### Comparing density and mean nearest-neighbour distance among crystals that contain bismuth

For 16 crystals that contain bismuth, the density and mean nearest-neighbour distance were computed with PBEsol. The program used was VASP. The table summarises the results. The mean atomic mass given in the table is not a result of the calculations. It follows directly from the chemical formula.

```
crystal              density (g/cm³)  mean nearest-neighbour distance (Å)  mean atomic mass (u)
K2NaBiF6 (P4/mmm)              3.768                                2.334                 42.42
ScTi2BiO6 (R3)                 6.362                                2.040                 44.57
Li2BiSbS6 (R-3)                4.180                                2.486                 53.70
ScBiO3 (P3m1)                  7.636                                2.212                 60.39
Cr2AuBiO6 (Pmm2)               8.334                                1.924                 60.59
TiCoBi2O6 (Fm-3m)              9.174                                2.057                 62.08
InAg5BiO6 (P312)               8.413                                2.137                 73.78
CeCu2BiSe2O2 (P4mm)            8.245                                2.400                 83.27
Zn3BiAs2P (P-6m2)              5.294                                2.448                 83.71
Ag5BiS4 (Cmc2_1)               7.230                                2.488                 87.66
BiAs7 (R3m)                    6.541                                2.572                 91.68
Ni6Sn2BiSb (Pmm2)              9.834                                2.483                 92.03
FeBiSe3 (R3m)                  7.154                                2.453                100.35
InNi2CuBi (P3m1)              10.091                                2.531                100.95
CuAu2Bi (Heusler)             14.670                                2.904                166.62
GdYPt2Bi2 (R3m)               11.816                                2.879                175.71
```

Broadly speaking, the density increases with the mean atomic mass in this set, so that a higher mean atomic mass generally means a higher density. The trend does not hold for FeBiSe3 and TiCoBi2O6. Although the mean atomic mass of FeBiSe3 is higher (100.35 u compared with 62.08 u), its density of 7.154 g/cm³ is lower than the 9.174 g/cm³ of TiCoBi2O6. Why is FeBiSe3 less dense than TiCoBi2O6 when its atoms are heavier? Its atoms take up more room (23.3 Å³ against 11.2 Å³), and since density is the mean atomic mass divided by the volume per atom, this is enough to give FeBiSe3 the lower density.